This table holds the effective hole mass and band gap that I calculated for 6 crystals with the wurtzite structure. The calculations were done with WC in FLEUR. For the structures, I used those obtained earlier by relaxation with r2SCAN.

| crystal | hole mass (mₑ) | band gap (eV) |
|---|---|---|
| AlP | 0.444 | 1.837 |
| BP | 0.364 | 0.901 |
| InP | 0.130 | 0.525 |
| CdS | 0.308 | 1.006 |
| GaP | 0.250 | 1.267 |
| ZnS | 0.419 | 2.054 |

Of all the crystals, ZnS has the largest band gap, at 2.054 eV, and InP has the smallest, at 0.525 eV. In most cases I see a larger band gap go along with a larger effective hole mass. BP and GaP are an exception. BP has the larger effective hole mass (0.364 mₑ against 0.250 mₑ). Yet its band gap is smaller, at 0.901 eV against 1.267 eV. Down the group, the band gap does not move steadily in either direction: BP 0.901 eV, AlP 1.837 eV, GaP 1.267 eV, InP 0.525 eV.